## Antimony-doped crystals that contain sulfur: calculated change in volume per atom, maximum gap near the Fermi level and distance to the site's neighbours

Using PBEsol calculations run in the unnamed plane-wave code, the change in volume per atom, maximum gap near the Fermi level and distance to the site's neighbours were determined for 7 antimony-doped crystals that contain sulfur. The results are shown below.

| crystal | crystal structure | defect | change in volume (%) | max. gap near the Fermi level (eV) | mean distance to neighbours (Å) |
|---|---|---|---|---|---|
| CdPbSeS | R3m | Sb-doped, cell of 28 atoms | -0.6 | 0.9 | 2.6390 |
| Cd4Te2SeS | Pm | Sb-doped, cell of 32 atoms | 1.7 | 0.3 | 2.7391 |
| MgBe4Se4S | Imm2 | Sb-doped, cell of 50 atoms | 1.7 | 1.6 | 2.5480 |
| Mg2InAgS4 | I-42m | Sb-doped, cell of 40 atoms | 2.0 | 1.4 | 2.6896 |
| Cd3Hg2SeS4 | I-4m2 | Sb-doped, cell of 30 atoms | 2.2 | 0.6 | 2.6488 |
| La3SO3 | R-3 | Sb-doped, cell of 28 atoms | 3.4 | 0.5 | 3.1385 |
| SrCu2SiS4 | I-42m | Sb-doped, cell of 32 atoms | 3.6 | 0.9 | 2.4893 |

Among all entries, the largest change in volume per atom is found for Sb-doped SrCu2SiS4 and the smallest change in volume per atom for Sb-doped CdPbSeS, with values of 3.6 % and -0.6 % respectively. Comparing the change in volume per atom with the maximum gap near the Fermi level across the table reveals no clear trend.